We now look at 13 crystals of space group P-3m1 that contain arsenic. Their formation energy, density and volume per atom, as given below, come from PBE calculations carried out in GPAW. Unlike the other columns, the mean atomic mass needs no calculation of the crystal. The formula fixes it.

| crystal | formation energy (eV/atom) | density (g/cm³) | mean atomic mass (u) | volume per atom (Å³) |
|---|---|---|---|---|
| Nb2AlAsS4 | -0.777 | 4.582 | 52.0 | 18.84 |
| Zr2As2S | -0.864 | 5.030 | 72.9 | 24.06 |
| Li2CeAs2 | -0.993 | 4.634 | 60.8 | 21.78 |
| CoAuAs2 | -0.051 | 9.810 | 101.4 | 17.17 |
| CaZn2As2 | -0.653 | 4.986 | 64.1 | 21.36 |
| Cs3As2I9 | -0.959 | 4.389 | 120.8 | 45.68 |
| Nb2BiAsS4 | -0.762 | 5.975 | 74.7 | 20.77 |
| Nb2GaAsS4 | -0.768 | 4.809 | 57.3 | 19.80 |
| CeIn2As2 | -0.384 | 6.475 | 103.9 | 26.65 |
| BaSrIn4As4 | -0.621 | 5.415 | 98.4 | 30.17 |
| CaV2As2 | -0.597 | 4.911 | 58.4 | 19.73 |
| CoNiAs2 | -0.256 | 7.831 | 66.9 | 14.18 |
| Nb2InAsS4 | -0.805 | 5.142 | 63.0 | 20.34 |

Crystals with a higher density mostly have a higher formation energy as well, although this is a tendency rather than a strict rule. Not every pair follows this. Although Zr2As2S has a higher density than Nb2GaAsS4 (5.030 g/cm³ against 4.809 g/cm³), its formation energy is lower (-0.864 eV/atom against -0.768 eV/atom). Likewise, Nb2BiAsS4 and CaV2As2 do not follow the tendency. With 5.975 g/cm³, the density of Nb2BiAsS4 is higher than the 4.911 g/cm³ of CaV2As2, but its formation energy of -0.762 eV/atom is lower than the -0.597 eV/atom found for CaV2As2.